# Band gap, electron affinity, ionisation energy and surface energy of films with (100) faces

This table holds band gap, electron affinity, ionisation energy and surface energy for 8 films with (100) faces. The calculations used r2SCAN as implemented in VASP.

```
crystal	crystal structure	film	band gap (eV)	electron affinity (eV)	ionisation energy (eV)	surface energy (J/m²)
GaAlN2(100)	P-4m2	14.1 Å	2.5	3.29	5.831	2.279
ZnCd2Se2S(100)	I-4m2	8.4 Å	1.9	4.04	5.982	0.395
WO3(100)	P4/ncc	10.5 Å	1.8	7.14	8.977	0.979
GaAlAs2(100)	Pmn2_1	8.1 Å	1.4	4.04	5.450	0.783
YSc4N5(100)	C2/m	9.4 Å	0.9	2.96	3.853	3.144
Cs2PdI6(100)	I4/mmm	13.8 Å	0.7	5.44	6.167	0.129
Ag2HgGeSe4(100)	I-42m	14.7 Å	0.7	5.38	6.054	0.396
MgZn4O5(100)	C2/m	4.3 Å	0.2	4.91	5.081	2.215
```

The electron affinity is largest for WO3(100), with 7.14 eV, and smallest for YSc4N5(100), with 2.96 eV. The electron affinity and the ionisation energy mostly go together: a larger electron affinity usually means a higher ionisation energy. MgZn4O5(100) and GaAlN2(100) break the trend. With 4.91 eV, the electron affinity of MgZn4O5(100) is larger than the 3.29 eV of GaAlN2(100). The ionisation energy of MgZn4O5(100) is lower, though: 5.081 eV against 5.831 eV.